Computed lattice parameter a and density of crystals of space group I4/mmm that contain carbon

For 7 crystals of space group I4/mmm that contain carbon we computed the lattice parameter a and density at the r2SCAN+D3(BJ) level in GPAW. The results are given in the following table. The mean atomic mass is not a calculated result. It follows directly from the formula.

<table>
<tr><th>crystal</th><th>a (Å)</th><th>mean atomic mass (u)</th><th>density (g/cm³)</th></tr>
<tr><td>Sn2CS2</td><td>4.7691</td><td>63</td><td>5.8</td></tr>
<tr><td>Hf2Te2C</td><td>4.4324</td><td>125</td><td>8.1</td></tr>
<tr><td>Zr2CS2</td><td>4.3869</td><td>52</td><td>4.2</td></tr>
<tr><td>Hf2CS2</td><td>4.3368</td><td>87</td><td>7.0</td></tr>
<tr><td>SrC2</td><td>4.0740</td><td>37</td><td>3.3</td></tr>
<tr><td>Ti2CS2</td><td>4.0503</td><td>34</td><td>3.3</td></tr>
<tr><td>CaC2</td><td>3.8391</td><td>21</td><td>2.3</td></tr>
</table>

The largest lattice parameter a in the table belongs to Sn2CS2 (4.7691 Å), and the smallest to CaC2 (3.8391 Å). Broadly speaking, the crystals whose lattice parameter a is larger are also the ones whose mean atomic mass is higher. The trend does not hold for Sn2CS2 and Hf2Te2C. The lattice parameter a is 4.7691 Å for Sn2CS2 and 4.4324 Å for Hf2Te2C, while the mean atomic mass is 63 u for Sn2CS2, which is lower than the 125 u of Hf2Te2C. Across the series Ti2CS2 4.0503 Å, Zr2CS2 4.3869 Å, Hf2CS2 4.3368 Å, where a single element moves down its group, the lattice parameter a changes direction along the way. The mean lattice parameter a is 4.3858 Å for the group of 4 crystals that contain sulfur, against 4.1152 Å outside that group.